The table below lists distance to the site's neighbours, substitution energy and change in volume per atom for 7 point defects in crystals that contain barium, calculated with PBEsol in GPAW.

```
crystal     crystal structure                      defect  mean distance to neighbours (Å)  substitution energy (eV)  change in volume (%)
Ba3SrSi8                  R32  Ge-doped, cell of 24 atoms                             2.50                      -0.1                   0.6
Ba2ZrHfO6              P4/mmm  As-doped, cell of 30 atoms                             2.54                       7.6                   4.8
BaTiO3                   Amm2  Sr-doped, cell of 30 atoms                             2.79                      -0.2                  -1.3
BaSrCa2Sn2             Pmn2_1   Y-doped, cell of 24 atoms                             3.11                       0.4                  -0.7
BaB6                    Pm-3m  Cs-doped, cell of 28 atoms                             3.14                       3.8                   1.1
Ba3Sc2S6               I4/mmm  La-doped, cell of 33 atoms                             3.39                       0.3                  -1.5
Ba                        bcc  La-doped, cell of 32 atoms                             4.09                       0.7                  -1.7
```

Change in volume per atom ranges from -1.7 % for La-doped Ba to 4.8 % for As-doped Ba2ZrHfO6. In most cases, the crystal with the larger change in volume per atom has the smaller distance to the site's neighbours. Cs-doped BaB6 goes against this: its change in volume per atom is larger than that of Sr-doped BaTiO3 (1.1 % against -1.3 %), yet its distance to the site's neighbours is larger (3.14 Å against 2.79 Å). For the defects: neutral charge state, with the pure elements as the reservoir for exchanged atoms.